Below are 12 crystals that contain aluminium. We calculated their band gaps with r2SCAN+D3(BJ), using GPAW. We did not relax the structures with the same method. The relaxation was done before, with PBE. Note the difference: the mean atomic mass is not computed. It is fixed by the formula.

```json
[
  {"crystal": "AlGaBiSb", "structure": "P3m1", "mean atomic mass (u)": 107, "band gap (eV)": 0.000},
  {"crystal": "AlInSbAs", "structure": "Pmm2", "mean atomic mass (u)": 85, "band gap (eV)": 0.420},
  {"crystal": "La2Al4Cu3Ag3", "structure": "Amm2", "mean atomic mass (u)": 75, "band gap (eV)": 0.000},
  {"crystal": "AlSb", "structure": "Cmcm", "mean atomic mass (u)": 74, "band gap (eV)": 0.000},
  {"crystal": "Ba3Al3SiGe2", "structure": "R32", "mean atomic mass (u)": 74, "band gap (eV)": 0.000},
  {"crystal": "Al5GaSb5P", "structure": "Pm", "mean atomic mass (u)": 70, "band gap (eV)": 0.804},
  {"crystal": "AlGaTlP3", "structure": "Imm2", "mean atomic mass (u)": 66, "band gap (eV)": 1.085},
  {"crystal": "AlIn2AsP2", "structure": "Cm", "mean atomic mass (u)": 66, "band gap (eV)": 1.187},
  {"crystal": "AlIn5P6", "structure": "P3m1", "mean atomic mass (u)": 66, "band gap (eV)": 1.202},
  {"crystal": "Al3BAs4", "structure": "P-4m2", "mean atomic mass (u)": 49, "band gap (eV)": 1.148},
  {"crystal": "Al4As3P", "structure": "Pmm2", "mean atomic mass (u)": 45, "band gap (eV)": 1.693},
  {"crystal": "Al2O3", "structure": "R-3c", "mean atomic mass (u)": 20, "band gap (eV)": 6.852}
]
```

Compare the band gap and mean atomic mass columns. Mostly, where the band gap is larger, the mean atomic mass is lower. Compare AlInSbAs (band gap 0.420 eV, mean atomic mass 85 u) with AlSb (band gap 0.000 eV, mean atomic mass 74 u). AlInSbAs has the larger band gap, yet the higher mean atomic mass. Whether all of these crystals can be made is not clear from these calculations. Some of them exist only on paper.